Here are 9 crystals of space group R32 with their formation energy and bulk modulus. Every value was computed with MACE-MPA-0, and the runs were done in MACE.

```
crystal    formation energy (eV/atom)  bulk modulus (GPa)
Ta2WN3                        -0.8003               372.4
Ag5Sn                         -0.0133                64.4
LiMgOs2O6                     -1.5340               169.5
Hf3Nb3Si2                     -0.3571               176.9
Zr2HfS3                       -1.5371               178.0
Ca2SiCO6                      -2.6309                65.2
Nb3CN2                        -0.7345               340.3
GdYAl2O6                      -3.4274               192.5
ScInB2O6                      -2.6956               149.7
```

There is no clear link between the bulk modulus and the formation energy in these results. At the top of the range, the formation energy of Ag5Sn is highest, at -0.0133 eV/atom. At the bottom sits GdYAl2O6, with -3.4274 eV/atom. Averaged over the 4 crystals that contain oxygen, the formation energy is -2.5720 eV/atom. For the others it is -0.6885 eV/atom.